# A table of density, lattice parameter a and formation energy for crystals of space group Pm-3m that contain selenium

The density, lattice parameter a and formation energy shown below were not measured but calculated, with PET-OMat-S in UPET 0.3.1, for 9 crystals of space group Pm-3m that contain selenium. The mean atomic mass in the table is not a result of the calculations. It follows directly from the chemical formula.

| crystal | density (g/cm³) | a (Å) | formation energy (eV/atom) | mean atomic mass (u) |
|---|---|---|---|---|
| Li8SeS3 | 1.989 | 5.7750 | -1.334 | 19.2 |
| Ca4TeSe3 | 3.864 | 6.0870 | -1.897 | 65.6 |
| Ca4Te3Se | 4.122 | 6.3046 | -1.717 | 77.8 |
| Mg4TeSe3 | 4.268 | 5.6426 | -1.087 | 57.7 |
| Ba4SeS3 | 4.346 | 6.5174 | -2.069 | 90.6 |
| Sr4TeSe3 | 4.484 | 6.4213 | -1.955 | 89.4 |
| Ba4Se3S | 4.656 | 6.6332 | -2.049 | 102.3 |
| Ba4TeSe3 | 4.824 | 6.8008 | -1.959 | 114.2 |
| Lu4Se3S | 9.296 | 5.5728 | -1.634 | 121.1 |

- The formation energy and the lattice parameter a generally move in opposite directions here: where the formation energy is higher, the lattice parameter a is usually smaller.
- The comparison of Ba4TeSe3 with Ba4SeS3 goes against the trend. Although Ba4TeSe3 has the higher formation energy of the two, -1.959 eV/atom rather than -2.069 eV/atom, its lattice parameter a is larger: 6.8008 Å against 6.5174 Å.
- Averaged over the 3 crystals that contain barium, the lattice parameter a is 6.6505 Å. For all the other crystals, the average is 5.9672 Å.